Table of formation energy and effective electron mass for crystals of three elements

Listed are 16 crystals of three elements with their formation energy and effective electron mass, as calculated with rVV10 in VASP.

```
crystal          structure  formation energy (eV/atom)  electron mass (mₑ)
BaSiO3    cubic perovskite                      -2.673                0.17
Si2SnO6                 C2                      -2.387                0.54
WMoO6               P2_1/m                      -2.178                0.60
CaHfBr6               Pmma                      -1.789                0.83
CdSnO2              P4/nmm                      -1.166                0.60
Sc4Te5Se                Cm                      -1.085                0.65
ZrPtS4                P2/m                      -0.990                0.43
ScSbSe3                R3m                      -0.945                0.43
AlBN2                 Amm2                      -0.893                0.45
AlB2N3                 R32                      -0.877                0.88
V2Pd3S8              P-3m1                      -0.665                0.94
ZnPbSe2               P3m1                      -0.457                0.34
H3CCl               P2_1/c                      -0.324                2.14
ZnPbTe2             P6_3mc                      -0.315                0.20
Ge4Se3S                R3m                      -0.307                0.36
H16C11S2               P-1                      -0.129                2.60
```

The largest effective electron mass, 2.60 mₑ, belongs to H16C11S2, the smallest, 0.17 mₑ, to BaSiO3. Formation energy and effective electron mass are not clearly related in these crystals.